For 12 crystals that contain tantalum, we calculated the volume per atom and Debye temperature with LDA, using GPAW 26.7.0, and the results are collected in the table below.

```
crystal	structure	volume per atom (Å³)	elastic Debye temperature (K)
TiTaNb2	Heusler	16.741	211.81
TaNbW2	F-43m	16.066	309.72
TaMo	CsCl type	15.938	338.57
TaPt	Pmma	15.604	334.06
Ta3InC	Pm-3m	15.566	164.24
TiTaMo2	Heusler	15.417	288.00
TaRuW2	F-43m	15.226	360.11
Ba2TaAsO6	Fm-3m	13.738	457.13
CaTaNO2	P4/mmm	12.357	603.13
TaC	rock salt	10.715	598.98
TaN	rock salt	10.236	458.44
TiTaCN	P4/mmm	9.995	707.51
```

As a rule, though not without exceptions, a larger volume per atom goes along with a lower Debye temperature in this set. The trend does not hold for TaNbW2 and Ta3InC. Although the volume per atom of TaNbW2, 16.066 Å³, is larger than that of Ta3InC, 15.566 Å³, its Debye temperature is higher, at 309.72 K against 164.24 K. Among these crystals, TiTaCN has the highest Debye temperature at 707.51 K, while Ta3InC has the lowest at 164.24 K. Averaged over the 3 crystals that contain nitrogen, the Debye temperature is 589.69 K, compared with 340.29 K for the remaining ones. LDA usually gives volumes slightly smaller than measured ones, and so densities that are slightly too high.